The values below are calculated with revTPSS in VASP and cover the effective electron mass and effective hole mass of 11 crystals that contain indium. Before these calculations, the crystal structures are relaxed with r2SCAN. We take the mean atomic mass from the formula, so it does not depend on the calculations.

```json
[
  {"crystal": "ScZnInO4", "structure": "R3m", "electron mass (mₑ)": 0.25, "hole mass (mₑ)": 1.98, "mean atomic mass (u)": 41},
  {"crystal": "AlInCu2O4", "structure": "P2/m", "electron mass (mₑ)": 0.56, "hole mass (mₑ)": 1.11, "mean atomic mass (u)": 42},
  {"crystal": "YSc2In2N5", "structure": "R-3m", "electron mass (mₑ)": 0.35, "hole mass (mₑ)": 0.41, "mean atomic mass (u)": 48},
  {"crystal": "Zr2InAgO6", "structure": "I-42m", "electron mass (mₑ)": 0.29, "hole mass (mₑ)": 2.27, "mean atomic mass (u)": 50},
  {"crystal": "InCl3", "structure": "R-3c", "electron mass (mₑ)": 0.44, "hole mass (mₑ)": 1.10, "mean atomic mass (u)": 55},
  {"crystal": "ZnIn4CdS8", "structure": "F-43m", "electron mass (mₑ)": 0.13, "hole mass (mₑ)": 0.95, "mean atomic mass (u)": 64},
  {"crystal": "Al2Ga3InAs6", "structure": "Cm", "electron mass (mₑ)": 0.07, "hole mass (mₑ)": 0.16, "mean atomic mass (u)": 69},
  {"crystal": "In3AsP2", "structure": "Imm2", "electron mass (mₑ)": 0.03, "hole mass (mₑ)": 0.08, "mean atomic mass (u)": 80},
  {"crystal": "In4BrCl3", "structure": "Cm", "electron mass (mₑ)": 0.27, "hole mass (mₑ)": 0.39, "mean atomic mass (u)": 81},
  {"crystal": "InBr3", "structure": "R-3c", "electron mass (mₑ)": 0.31, "hole mass (mₑ)": 0.69, "mean atomic mass (u)": 89},
  {"crystal": "In4Br3Cl", "structure": "Cm", "electron mass (mₑ)": 0.24, "hole mass (mₑ)": 0.37, "mean atomic mass (u)": 92}
]
```

The largest effective hole mass belongs to Zr2InAgO6, with 2.27 mₑ. At the other end, the effective hole mass of In3AsP2 is smallest, with 0.08 mₑ. The effective hole mass mostly decreases as the mean atomic mass increases: a higher mean atomic mass usually comes with a smaller effective hole mass. Compared with Al2Ga3InAs6, InBr3 has a higher mean atomic mass (89 u against 69 u) but a larger effective hole mass (0.69 mₑ against 0.16 mₑ), contrary to the trend. Zr2InAgO6 also departs from the trend. It has the higher mean atomic mass (50 u against 42 u for AlInCu2O4), yet its effective hole mass is larger (2.27 mₑ against 1.11 mₑ).